GPAW 26.7.0 calculations with GLLB-SC supplied the minimum direct gaps of the 7 crystals of space group Fd-3m tabulated below. The crystal structures had been relaxed with PBEsol before these calculations. The column of mean atomic masses is taken from the formulas and not from the calculations.

```
crystal   minimum direct gap (eV)  mean atomic mass (u)
CO2                           6.8                 14.67
Si3N4                         5.9                 20.04
Ge3N4                         3.5                 39.13
Zr3N4                         2.2                 47.10
Nb2Cd2O7                      4.4                 47.51
Cd2Sb2O7                      2.2                 52.76
Sn3N4                         1.4                 58.88
```

In this set the minimum direct gap is largest for CO2 (6.8 eV) and smallest for Sn3N4 (1.4 eV). A larger minimum direct gap goes, on the whole, with a lower mean atomic mass.

Against the trend, Nb2Cd2O7 combines a larger minimum direct gap than Ge3N4 (4.4 eV versus 3.5 eV) with a higher mean atomic mass (47.51 u versus 39.13 u). Replacing one element by the next in its group lowers the minimum direct gap at each step: Si3N4 5.9 eV, Ge3N4 3.5 eV, Sn3N4 1.4 eV.